Runs with PBE in Quantum ESPRESSO give the density, band gap and volume per atom of 9 crystals of space group C2 that contain oxygen shown below. The calculations do not produce the mean atomic mass. The formula determines it.

```
crystal     density (g/cm³)  band gap (eV)  volume per atom (Å³)  mean atomic mass (u)
Cs2BiSbO4              5.34            2.3                  25.7                 82.57
Cs2BiAsO4              5.17            2.3                  24.7                 76.71
Cs2BiPO4               4.95            1.9                  23.9                 71.22
Zn2CdO3                5.87            0.2                  13.7                 48.53
NaLiTaNbO6             4.96            3.9                  13.4                 39.98
Li2TaNbO6              5.09            3.8                  12.5                 38.37
Si3CO8                 2.55            5.8                  12.2                 18.69
Li4SiCO6               2.13            3.7                  10.6                 13.65
Li4VAsO6               3.78            0.9                   9.1                 20.80
```

Across the table, mean atomic masses and volumes per atom mostly rise together. Exceptions exist, among them Li4VAsO6 and Si3CO8. The mean atomic mass of Li4VAsO6 is higher (20.80 u versus 18.69 u), while its volume per atom is smaller (9.1 Å³ versus 12.2 Å³).